Crystals that contain sulfur: Young's modulus and longitudinal speed of sound

We ran Stillinger-Weber calculations in LAMMPS 22 Jul 2025 on 9 crystals that contain sulfur, and what you see in the table are the resulting Young's modulus and longitudinal speed of sound.

\begin{tabular}{lrr}
\hline
crystal & Young's modulus (GPa) & longitudinal speed of sound (km/s) \\
\hline
CdHg3TeSeS2 (Amm2) & 57.1 & 3.4 \\
Zn2Cd2Se3S (Fmm2) & 83.9 & 4.5 \\
Zn3CdS4 (P-43m) & 93.9 & 5.6 \\
HgS (zinc blende) & 65.0 & 3.6 \\
ZnHg2S3 (I-4m2) & 59.3 & 3.9 \\
Cd4Hg4Te6SeS (Pmm2) & 48.1 & 3.2 \\
ZnCd6S7 (Cm) & 96.2 & 4.9 \\
Zn2Cd5Se6S (R3m) & 80.1 & 4.3 \\
Cd6TeS5 (C2) & 90.0 & 4.6 \\
\hline
\end{tabular}

Now compare Young's modulus with longitudinal speed of sound: crystals with a higher Young's modulus mostly have a higher longitudinal speed of sound too. Against the trend, HgS has a higher Young's modulus than ZnHg2S3, 65.0 GPa against 59.3 GPa, and a longitudinal speed of sound that is lower, 3.6 km/s against 3.9 km/s. Averaged over the 4 crystals that contain mercury, the longitudinal speed of sound is 3.5 km/s, while the others come to 4.8 km/s.